For 11 crystals of space group Immm that contain oxygen, the mean nearest-neighbour distance and maximum zone-centre phonon frequency without LO shift were calculated with r2SCAN in VASP. The values are given below.

| crystal | mean nearest-neighbour distance (Å) | max. phonon at Γ, no LO shift (cm⁻¹) |
|---|---|---|
| Hf3WO8 | 2.0415 | 795.2 |
| Ca2CuO3 | 2.0529 | 664.3 |
| Hf2GeO6 | 2.1033 | 694.3 |
| Hf2TiO6 | 2.1199 | 690.4 |
| Sr2CuO3 | 2.1385 | 528.0 |
| Ag2PdO2 | 2.1395 | 474.2 |
| RbO | 2.1669 | 833.2 |
| Sr2PdO3 | 2.1765 | 627.7 |
| Hf2SnO6 | 2.1766 | 675.0 |
| ZrHf2O6 | 2.1810 | 675.3 |
| CsO | 2.2320 | 824.8 |

The largest mean nearest-neighbour distance in the table is found for CsO (2.2320 Å), the smallest for Hf3WO8 (2.0415 Å). Sorting by the maximum zone-centre phonon frequency without LO shift gives no clear ordering of the mean nearest-neighbour distance.